Crystals of three elements: mean nearest-neighbour distance and density

For 17 crystals of three elements, r2SCAN calculations in the unnamed code yield the mean nearest-neighbour distance and density shown in the table. The mean atomic mass does not come from the calculations. It follows directly from the formula.

```
crystal	mean nearest-neighbour distance (Å)	density (g/cm³)	mean atomic mass (u)
CsRbH2 (P4/mmm)	3.1062	3.0	55
TiSiC2 (P-4m2)	1.9414	3.5	25
Y5Si3C (P6_3/mcm)	2.7743	4.5	60
ScInN2 (P-4m2)	2.1184	5.2	47
LaCN (C2/m)	1.7498	5.3	55
SiSn2C5 (R3m)	1.7761	5.4	41
Zr3TiO8 (Amm2)	2.0013	5.7	37
Al3Cu2Sn (Fmm2)	2.5808	5.7	54
ZrTiN (Pmn2_1)	2.1430	6.0	51
LaSnO (P4/nmm)	2.6249	6.5	91
BaAgO2 (P4/mmm)	2.3060	6.9	69
VMoC (P2/m)	2.0551	7.6	53
CdPbTe2 (R-3m)	3.1108	7.6	144
Ti2Pb3O7 (I4/mmm)	2.1290	8.6	69
Ni3Sn3Bi (Cm)	2.6075	9.5	106
TlPd5Se (P4/mmm)	2.6434	11.5	116
HfTaC2 (R-3m)	2.2575	13.6	96
```

The mean nearest-neighbour distance and the mean atomic mass mostly increase together across the table. One exception is CsRbH2 compared with HfTaC2. Its mean nearest-neighbour distance is larger (3.1062 Å against 2.2575 Å), while its mean atomic mass is lower (55 u against 96 u).